**Hydrogen interstitials: maximum gap near the Fermi level and maximum shift of a host atom**

The table lists the maximum gap near the Fermi level and maximum shift of a host atom of 19 hydrogen interstitials. All values were calculated with PBE+D3(BJ) in GPAW 26.7.0.

| crystal | crystal structure | defect | max. gap near the Fermi level (eV) | max. shift of a host atom (Å) |
|---|---|---|---|---|
| BiF5 | I4/m | H interstitial, cell of 25 atoms | 3.501 | 0.40 |
| PbI2 | CdI2 type | H interstitial, −0.75% biaxial strain in the (0001) plane, cell of 28 atoms | 1.448 | 0.31 |
| GaTeCl | Pnnm | H interstitial, cell of 25 atoms | 1.386 | 0.72 |
| Ga7InSe8 | P3m1 | H interstitial, cell of 49 atoms | 0.661 | 0.40 |
| WSe2 | P6_3/mmc | H interstitial, cell of 25 atoms | 0.564 | 0.09 |
| Hf4TiS10 | C2/m | H interstitial, cell of 31 atoms | 0.533 | 0.15 |
| WS2 | P6_3/mmc | H interstitial, cell of 25 atoms | 0.507 | 0.09 |
| WMoSe4 | P-6m2 | H interstitial, cell of 25 atoms | 0.507 | 0.05 |
| MoSeS | P-6m2 | H interstitial, cell of 25 atoms | 0.505 | 0.05 |
| W2SeS3 | P3m1 | H interstitial, cell of 25 atoms | 0.505 | 0.09 |
| GaIn3Se4 | P3m1 | H interstitial, cell of 33 atoms | 0.453 | 0.33 |
| WMoTeSe3 | P3m1 | H interstitial, cell of 25 atoms | 0.443 | 0.05 |
| WMoS4 | R3m | H interstitial, cell of 25 atoms | 0.422 | 0.08 |
| ZrHfSe2S2 | Pm | H interstitial, cell of 25 atoms | 0.416 | 0.14 |
| HfSe2 | CdI2 type | H interstitial, +0.8% biaxial strain in the (0001) plane, cell of 28 atoms | 0.394 | 0.16 |
| MoS2 | P6_3/mmc | H interstitial, +2.4% biaxial strain in the (0001) plane, cell of 25 atoms | 0.307 | 0.05 |
| GaInSe2 | R3m | H interstitial, cell of 29 atoms | 0.282 | 0.57 |
| Ga4TeSeS2 | P3m1 | H interstitial, cell of 33 atoms | 0.264 | 0.75 |
| WMo3TeS7 | P3m1 | H interstitial, cell of 37 atoms | 0.233 | 0.06 |

The maximum gap near the Fermi level is largest for the H interstitial in BiF5 (3.501 eV) and smallest for the H interstitial in WMo3TeS7 (0.233 eV). No clear tendency connects the maximum gap near the Fermi level with the maximum shift of a host atom in these crystals.